Table of mean nearest-neighbour distance and formation energy for crystals that contain titanium

Using the unnamed code and r2SCAN+rVV10, we calculated the mean nearest-neighbour distance and formation energy for 13 crystals that contain titanium, and the table shows the results.

```
crystal        structure  mean nearest-neighbour distance (Å)  formation energy (eV/atom)
Lu2Ti2O7           Fd-3m                                2.004                     -3.6702
TiNbSe            P4/nmm                                2.651                     -0.8753
Ti2CuW            P4/mmm                                2.690                     -0.0513
Ti2InN          P6_3/mmc                                2.309                     -1.2678
Sr2TiTaNi2As4       C222                                2.636                     -0.8757
TiTaC2            P4/mmm                                2.192                     -0.9716
SrTiAl2O6         P4/mmm                                1.955                     -2.9533
TiTaSi             P-62m                                2.563                     -0.6733
TiMo3Se8           P-6m2                                2.535                     -0.8476
Ba2TiTaO6          Fm-3m                                2.183                     -3.4093
ZrHfTi2O8           Pmmm                                1.998                     -3.5136
SrTiO3              P4mm                                2.083                     -3.5317
Ti2In5            P4/mbm                                2.960                     -0.2568
```

The mean nearest-neighbour distance generally follows the formation energy. Crystals with a higher formation energy mostly show a larger mean nearest-neighbour distance, even if not all of them do. Not every crystal fits. SrTiAl2O6 has a formation energy of -2.9533 eV/atom and SrTiO3 one of -3.5317 eV/atom, so the formation energy of SrTiAl2O6 is higher. Yet the mean nearest-neighbour distance of SrTiAl2O6 is smaller: 1.955 Å against 2.083 Å.